The elastic constant C13 and transverse speed of sound shown here were calculated for 12 crystals that contain phosphorus with UPET at the PET-OMat-S level.

| crystal | structure | C13 (GPa) | transverse speed of sound (km/s) |
|---|---|---|---|
| SmCoPF | P4/nmm | 97.36 | 3.20 |
| In4CdP4Se | R3m | 30.61 | 2.40 |
| ScCo3P2 | P6/mmm | 126.74 | 3.73 |
| Hf5P4C | I4/m | 43.10 | 2.89 |
| SrTiNi2P2 | R3m | 66.29 | 2.92 |
| AlGa4Sb3P2 | R3m | 25.00 | 2.61 |
| SrZrPI | R3m | 30.42 | 2.09 |
| CdSnP2 | I-42d | 43.54 | 2.52 |
| TiMnP2 | P-3m1 | 104.37 | 4.22 |
| Mg5Co9P7 | P-6 | 112.97 | 3.44 |
| Ga4InP5 | R3m | 34.53 | 3.24 |
| In4SbAsP2 | R3m | 26.76 | 2.22 |

The highest elastic constant C13 belongs to ScCo3P2 with 126.74 GPa, the lowest elastic constant C13 to AlGa4Sb3P2 with 25.00 GPa. A higher transverse speed of sound tends to come with a higher elastic constant C13. AlGa4Sb3P2 and In4CdP4Se go against this. AlGa4Sb3P2 has the higher transverse speed of sound (2.61 km/s against 2.40 km/s), yet its elastic constant C13, 25.00 GPa, is lower than that of In4CdP4Se, 30.61 GPa. The tendency likewise fails for Ga4InP5 and SrTiNi2P2. With 3.24 km/s against 2.92 km/s, Ga4InP5 has the higher transverse speed of sound, while its elastic constant C13 (34.53 GPa) is lower than that of SrTiNi2P2 (66.29 GPa). Splitting the table by whether the crystals contain cobalt gives a mean elastic constant C13 of 112.36 GPa for those 3 and 44.96 GPa for the others.